### Calculated band gaps for crystals of space group P-3m1 that contain indium

Listed here are 10 crystals of space group P-3m1 that contain indium with their band gaps. These are calculated values, obtained with WC in FLEUR, not measurements. All structures were first relaxed with PBEsol. Only then were the listed properties calculated, with a different method. Unlike the other columns, the mean atomic mass was not calculated but simply taken from the formula.

| crystal | mean atomic mass (u) | band gap (eV) |
|---|---|---|
| Al2In | 56.3 | 0.00 |
| In3Ni2 | 92.4 | 0.00 |
| SrIn2H2 | 63.9 | 0.00 |
| In3Pd2 | 111.5 | 0.00 |
| GaIn2N3 | 56.9 | 0.41 |
| AlIn2Cu3O6 | 45.3 | 0.50 |
| ScIn2Cu3O6 | 46.8 | 0.50 |
| Ga2InBiO6 | 55.9 | 0.83 |
| ScIn2N3 | 52.8 | 1.18 |
| Al2GaInO6 | 33.5 | 2.62 |

Broadly, the band gap moves against the mean atomic mass: a higher mean atomic mass mostly goes with a smaller band gap. ScIn2N3 and AlIn2Cu3O6 show an exception. The mean atomic mass is higher for ScIn2N3 (52.8 u, against 45.3 u for AlIn2Cu3O6), yet the band gap of ScIn2N3 is larger: 1.18 eV against 0.50 eV. Averaged over the 3 crystals that contain gallium, the band gap is 1.29 eV, compared with 0.31 eV for the rest.

These results do not tell us whether every crystal here can be made. A few of them exist only on paper.